### Maximum shift of a host atom, defect formation energy and gap between filled and empty levels for point defects in crystals that contain sulfur

Given below: maximum shift of a host atom, defect formation energy and gap between filled and empty levels of 10 point defects in crystals that contain sulfur. All values were calculated with PBEsol, using SIESTA 5.4.2.

<table>
<tr><th>crystal</th><th>crystal structure</th><th>defect</th><th>max. shift of a host atom (Å)</th><th>defect formation energy (eV)</th><th>gap between filled and empty levels (eV)</th></tr>
<tr><td>MgZn3S4</td><td>P3m1</td><td>S vacancy (site 3 of 4), +1% biaxial strain in the (0001) plane, cell of 31 atoms</td><td>0.8</td><td>4.41</td><td>2.08</td></tr>
<tr><td>ZnCdHgS3</td><td>P3m1</td><td>S vacancy (next to 3 Cd and 1 Hg), +2% biaxial strain in the (0001) plane, cell of 23 atoms</td><td>1.2</td><td>2.70</td><td>1.48</td></tr>
<tr><td>Cd5HgS6</td><td>P3m1</td><td>Hg-on-Cd antisite (site 3 of 5), cell of 36 atoms</td><td>0.0</td><td>0.53</td><td>0.78</td></tr>
<tr><td>ZrSn2S6</td><td>–</td><td>Sn vacancy, sheet, cell of 26 atoms</td><td>2.2</td><td>3.00</td><td>0.69</td></tr>
<tr><td>CaS</td><td>I4/mmm</td><td>H interstitial, −1.5% biaxial strain in the (001) plane, cell of 33 atoms</td><td>0.1</td><td>1.78</td><td>0.41</td></tr>
<tr><td>Cd2HgSeS2</td><td>P3m1</td><td>Hg-on-Cd antisite (next to 3 S and 1 Se), cell of 24 atoms</td><td>0.0</td><td>0.68</td><td>0.19</td></tr>
<tr><td>Sb2S3</td><td>–</td><td>Sb-on-S antisite (1-fold site), sheet, cell of 30 atoms</td><td>0.2</td><td>1.40</td><td>0.16</td></tr>
<tr><td>Cd6Te2Se3S</td><td>P3m1</td><td>Te vacancy (site 1 of 2), cell of 35 atoms</td><td>0.7</td><td>2.04</td><td>0.14</td></tr>
<tr><td>SnSeS</td><td>–</td><td>Sn vacancy, sheet, cell of 35 atoms</td><td>2.3</td><td>5.12</td><td>0.00</td></tr>
<tr><td>Hf2SnS6</td><td>–</td><td>S vacancy (next to 3 Hf), sheet, cell of 26 atoms</td><td>0.5</td><td>2.75</td><td>0.00</td></tr>
</table>

The maximum shift of a host atom tends to be larger where the defect formation energy is higher. An exception: the defect formation energy of the S vacancy in MgZn3S4 is higher than that of the S vacancy in ZnCdHgS3 (4.41 eV against 2.70 eV), but its maximum shift of a host atom is smaller (0.8 Å against 1.2 Å). Of the crystals, 3 contain tin. Their mean maximum shift of a host atom is 1.7 Å, against 0.4 Å for the others.